Using PBEsol in VASP, shear modulus, mean nearest-neighbour distance and elastic constant C12 were calculated for 8 crystals of two elements, and the table gives the results.

```
crystal  structure  shear modulus (GPa)  mean nearest-neighbour distance (Å)  C12 (GPa)
Hf3Pd5      P4/mmm                56.93                                 2.75        179
Zr3Tl        Pm-3n                56.57                                 2.87         57
SrTe2       I4/mcm                21.17                                 3.00         40
CdS         P6_3mc                17.61                                 2.53         53
Mn3Ga        Fm-3m                85.54                                 2.45        197
PtTe      P4_2/mmc                15.55                                 2.59         36
ZrOs2     P6_3/mmc                97.43                                 2.70        225
GaRh     CsCl type                63.57                                 2.59        182
```

On the whole, the crystals with a higher shear modulus are also those with a higher elastic constant C12, with some exceptions. SrTe2 runs against this: its shear modulus is higher than that of CdS (21.17 GPa against 17.61 GPa), yet its elastic constant C12, 40 GPa, is lower than the 53 GPa of CdS. With a shear modulus of 56.93 GPa and 56.57 GPa, Hf3Pd5 and Zr3Tl are close, but their elastic constant C12 differs clearly, 179 GPa against 57 GPa. Looking at the shear modulus alone, the range runs from 15.55 GPa for PtTe to 97.43 GPa for ZrOs2.